The table lists the formation energy and net spin moment per atom outside the frozen 4f shells of 10 crystals of space group Immm, calculated with PBE+U in VASP. Unlike the other columns, the mean atomic mass comes from the formula alone.

```
crystal      formation energy (eV/atom)  mean atomic mass (u)  net moment per atom, without frozen 4f (μB)
Li4Pr2EuSi4                       −0.46                    52                                         0.64
Gd4Ho8Co5Bi                       −0.26                   136                                         1.59
PrCo7O12                          −1.58                    37                                         0.10
Eu2TmZn4Ge4                       −0.45                    93                                         1.28
Gd2TmGa8Ag3                       −0.43                    97                                         0.00
Eu2TmGa8Ir3                       −0.50                   115                                         1.00
EuTmIr2Ge4                        −0.72                   124                                         0.88
Nd2EuZn11                         −0.31                    83                                         0.54
Pr2GdGa12                         −0.40                    85                                         0.49
SmEu2Mg4Al7                       −0.21                    53                                         0.00
```

In this table, net spin moment per atom outside the frozen 4f shells and formation energy show no clear relation. At −0.21 eV/atom, the formation energy of SmEu2Mg4Al7 is the highest in the table. At −1.58 eV/atom, that of PrCo7O12 is the lowest. The 3 crystals that contain praseodymium have a mean formation energy of −0.81 eV/atom, the others one of −0.41 eV/atom.

Whether each of these crystals can actually be made is not shown by such calculations, and some are known only on paper.